The volume per atom and density of crystals of two elements from calculations

We use UPET with PET-OMAD-S to calculate the volume per atom and density of 13 crystals of two elements. The table shows the results.

```
crystal           volume per atom (Å³)  density (g/cm³)
Sb2Te3 (C2/c)                    30.88             6.74
PbBi (CsCl type)                 30.09            11.48
Tl4Pt (Im-3m)                    27.86            12.07
InAg (CsCl type)                 20.09             9.21
NbP (wurtzite)                   18.77             5.48
HfPd (Cmcm)                      18.09            13.08
SbF3 (Pnma)                      15.65             4.74
NbIr (Pmma)                      15.61            15.16
Zn2Au (I4/mmm)                   14.89            12.18
SeO2 (P4_32_12)                  14.20             4.32
MoP (P6_3/mmc)                   14.10             7.48
GaCu3 (P6_3/mmc)                 12.01             9.00
TaCo3 (R-3m)                     11.53            12.89
```

Of all the crystals here, NbIr shows the highest density, at 15.16 g/cm³, while SeO2 shows the lowest density, at 4.32 g/cm³. In this table, the volume per atom and the density show no clear relation. To get the density, I divide the mean atomic mass in u by the volume per atom in Å³ and multiply the result by 1.6605, which gives g/cm³.